Listed below are the volume per atom and formation energy of 8 crystals that contain molybdenum. All values were calculated with PBE in Quantum ESPRESSO.

| crystal | structure | volume per atom (Å³) | formation energy (eV/atom) |
|---|---|---|---|
| CuMo2 | fluorite | 16.24 | 0.9439 |
| Ni2RhIrMo12 | Fm-3 | 15.01 | -0.0042 |
| W2Mo | C2/m | 16.00 | -0.0042 |
| AlCoMo | P31m | 13.67 | -0.0100 |
| Al2Mo | I4_1/amd | 15.23 | -0.1482 |
| TaMoN2 | P-3m1 | 10.47 | -0.6767 |
| TiMo3N4 | P2/m | 9.97 | -0.7250 |
| LaMoN3 | P4mm | 13.96 | -0.8999 |

The formation energy ranges from -0.8999 eV/atom for LaMoN3 to 0.9439 eV/atom for CuMo2. A higher formation energy mostly goes with a larger volume per atom. TaMoN2 runs against this tendency: its formation energy is higher than that of LaMoN3 (-0.6767 eV/atom vs. -0.8999 eV/atom), but its volume per atom is smaller (10.47 Å³ vs. 13.96 Å³). Crystals that contain nitrogen (3 in the table) average -0.7672 eV/atom in formation energy, the others 0.1555 eV/atom.